Values of transverse speed of sound, bulk modulus and band gap for 6 crystals that contain tin are given below. They were computed with VASP using r2SCAN+D3(BJ).

| crystal | structure | transverse speed of sound (km/s) | bulk modulus (GPa) | band gap (eV) |
|---|---|---|---|---|
| CdSnAs2 | R-3m | 2.13 | 76.14 | 0.000 |
| Si2SnC | I-42d | 4.16 | 118.53 | 0.283 |
| SnC | zinc blende | 3.69 | 143.72 | 1.007 |
| BaCaSn2O6 | Fm-3m | 4.05 | 173.11 | 2.093 |
| SrSnO3 | cubic perovskite | 4.07 | 174.11 | 2.225 |
| CaSnO3 | cubic perovskite | 4.24 | 178.17 | 2.650 |

The ranking by bulk modulus and the ranking by band gap are identical for all entries. The largest value of band gap belongs to CaSnO3 (2.650 eV), the smallest to CdSnAs2 (0.000 eV). Mean band gap: 2.323 eV for the 3 crystals that contain oxygen, 0.430 eV for the rest.